# Values of density and volume per atom for crystals that contain aluminium

For 15 crystals that contain aluminium, the table gives the density and volume per atom as calculated with LDA in VASP. Only the mean atomic mass is taken directly from the formula.

| crystal | structure | density (g/cm³) | volume per atom (Å³) | mean atomic mass (u) |
|---|---|---|---|---|
| Al2CO | P-6m2 | 3.309 | 10.29 | 20 |
| V2AlO4 | spinel | 4.918 | 9.30 | 28 |
| ScAl2 | cubic Laves | 3.161 | 17.32 | 33 |
| CaYAl8 | Cmmm | 2.933 | 19.52 | 34 |
| Zn3AlInO6 | R3m | 5.880 | 11.14 | 39 |
| LuYAl2O6 | I-42m | 7.125 | 9.64 | 41 |
| AlGa2InP4 | Amm2 | 4.003 | 21.01 | 51 |
| AlSe | rock salt | 4.545 | 19.36 | 53 |
| Al3Ga5As5P3 | P3m1 | 4.367 | 21.32 | 56 |
| Al2In2AsP3 | Pmm2 | 4.089 | 22.91 | 56 |
| AlAgSeS | R3m | 4.580 | 22.29 | 61 |
| Al2In2As3P | Pm | 4.642 | 24.12 | 67 |
| Al3Ga3Sb5As | P3m1 | 4.926 | 27.36 | 81 |
| Hf2Al3Ni | R-3m | 8.865 | 15.50 | 83 |
| AlInSbAs | P3m1 | 5.045 | 27.85 | 85 |

In the table, the largest volume per atom belongs to AlInSbAs (27.85 Å³) and the smallest volume per atom to V2AlO4 (9.30 Å³). The mean atomic mass and the volume per atom tend to increase together across the table. The tendency does not hold for Hf2Al3Ni and Al3Ga5As5P3: the mean atomic mass of Hf2Al3Ni is higher (83 u against 56 u), but its volume per atom, 15.50 Å³, is smaller than that of Al3Ga5As5P3, 21.32 Å³. Among the crystals, 4 contain oxygen. Their mean volume per atom is 10.09 Å³, that of the others 21.69 Å³.